### Worked example: densities of states near the Fermi level for crystals that contain platinum

This exercise uses calculated data for 6 crystals that contain platinum. The table gives densities of states near the Fermi level, obtained with vdW-DF in SIESTA 5.4.2. Before these calculations, all structures had been relaxed with r2SCAN. Note on the mass column: it comes from the formula alone, not from the calculations.

```
crystal           mean atomic mass (u)  DOS within 0.2 eV of the Fermi level (states/eV per atom)
Pt2SiGe (Pmma)                     123                                                        0.2
Ta3AgPtW3 (Pmmm)                   175                                                        0.8
AlPt2 (P6_3/mmc)                   139                                                        0.3
Co3PtSi4 (R3)                       61                                                        0.4
Pd3Pt2RuSi3 (Pm)                    99                                                        0.4
Pt2Ir2Si3Ge (Pm)                   116                                                        0.1
```

Look at the column for the density of states near the Fermi level. Its largest entry, 0.8 states/eV per atom, is that of Ta3AgPtW3. Its smallest entry, 0.1 states/eV per atom, is that of Pt2Ir2Si3Ge. We look for a trend between the mean atomic mass and the density of states near the Fermi level. This table shows none.